A computational survey of maximum gap near the Fermi level, change in volume per atom and distance to the site's neighbours in germanium-doped crystals

The table lists the maximum gap near the Fermi level, change in volume per atom and distance to the site's neighbours of 8 germanium-doped crystals, calculated at the PBEsol level with VASP.

```
crystal,crystal structure,defect,max. gap near the Fermi level (eV),change in volume (%),mean distance to neighbours (Å)
SiO2,P2_12_12_1,"Ge-doped, cell of 24 atoms",5.10,0.295,1.7387
La2SiO5,P2_1/c,"Ge-doped, cell of 32 atoms",4.44,0.945,1.7579
Zn2SiO4,I-42d,"Ge-doped, cell of 28 atoms",2.46,1.545,1.7650
ScInN2,R-3m,"Ge-doped, −2% biaxial strain in the (0001) plane, cell of 28 atoms",1.11,-0.293,2.2019
CdP2,I4_122,"Ge-doped, cell of 24 atoms",0.54,0.945,2.3639
Ga3As2P,P3m1,"Ge-doped, cell of 36 atoms",0.62,0.694,2.4205
Ga3InAs2P2,R3m,"Ge-doped, cell of 32 atoms",0.23,0.487,2.4485
AgGaS2,I-42d,"Ge-doped, cell of 32 atoms",0.22,0.905,2.4853
```

Among the crystals considered, Ge-doped SiO2 has the largest maximum gap near the Fermi level (5.10 eV), while Ge-doped AgGaS2 has the smallest (0.22 eV). The distance to the site's neighbours generally runs counter to the maximum gap near the Fermi level, being smaller in crystals whose maximum gap near the Fermi level is larger. A counterexample is given by Ge-doped Ga3As2P and Ge-doped CdP2. With a maximum gap near the Fermi level of 0.62 eV, Ge-doped Ga3As2P exceeds Ge-doped CdP2 (0.54 eV) in this respect, but its distance to the site's neighbours, 2.4205 Å, is larger than the 2.3639 Å found for Ge-doped CdP2. The mean maximum gap near the Fermi level is 4.00 eV for the 3 crystals that contain oxygen and 0.54 eV for all others.